For this table we took 9 crystals that contain arsenic and ran PET-OMAD-S calculations in UPET 0.3.1 to get their elastic constant C33 and maximum zone-centre phonon frequency without LO shift.

```
crystal     structure  C33 (GPa)  max. phonon at Γ, no LO shift (cm⁻¹)
GaB3As2N2        P3m1     453.43                                   916
Sc5GaAs6       P4/mmm     170.53                                   245
Al6GaBAs8       P-42m     111.74                                   536
AlGa2Sb2As       P3m1     106.33                                   351
AlIn2As2N       I-4m2     106.33                                   420
GaAlAs2         I-42d      97.95                                   347
AlIn2As3        P-3m1      97.35                                   207
KSn2AsBr2       P-6m2      63.00                                   163
BaHgAs       P6_3/mmc      43.29                                   125
```

When we lined up maximum zone-centre phonon frequency without LO shift against elastic constant C33, the crystals with a higher maximum zone-centre phonon frequency without LO shift mostly had a higher elastic constant C33 too, though not in every case. Take AlIn2As2N and Sc5GaAs6. AlIn2As2N had a higher maximum zone-centre phonon frequency without LO shift (420 cm⁻¹ vs. 245 cm⁻¹) but a lower elastic constant C33 (106.33 GPa vs. 170.53 GPa), which went against the trend.